## Computed maximum gap near the Fermi level and change in volume per atom in point defects in crystals that contain germanium

Calculations with r2SCAN, performed in GPAW 26.7.0, provide the maximum gap near the Fermi level and change in volume per atom of the 10 point defects in crystals that contain germanium gathered in the following table.

| crystal | crystal structure | defect | max. gap near the Fermi level (eV) | change in volume (%) |
|---|---|---|---|---|
| SiGe3 | C2/m | 8.33% Al | 0.2 | 0.623 |
| Si3Ge3N8 | R3 | O-doped, cell of 28 atoms | 3.2 | 1.744 |
| Si3Ge5 | P3m1 | 8.33% Sb | 0.3 | 2.288 |
| SiGe | wurtzite | P-doped, cell of 48 atoms | 0.5 | -0.491 |
| Si2Ge3 | Cm | 12.5% B | 0.5 | -4.244 |
| CsGeI3 | R3m | 16.7% S | 0.8 | -10.081 |
| Si2GeSnO8 | Pm | 6.25% F | 2.7 | 4.065 |
| Ge2SiN4 | P2_1/m | 12.5% O | 1.8 | 3.078 |
| Mg2Ge | antifluorite | Sn-doped, cell of 24 atoms | 0.3 | 2.370 |
| Ge2TeSe | Cm | 12.5% As | 0.4 | -2.424 |

The change in volume per atom ranges from -10.081 % for CsGeI3 with 16.7% S to 4.065 % for Si2GeSnO8 with 6.25% F. There is no evident connection here between the change in volume per atom and the maximum gap near the Fermi level. If we separate the 7 crystals that contain silicon from the rest, their mean change in volume per atom is 1.009 %, against -3.378 % for the others.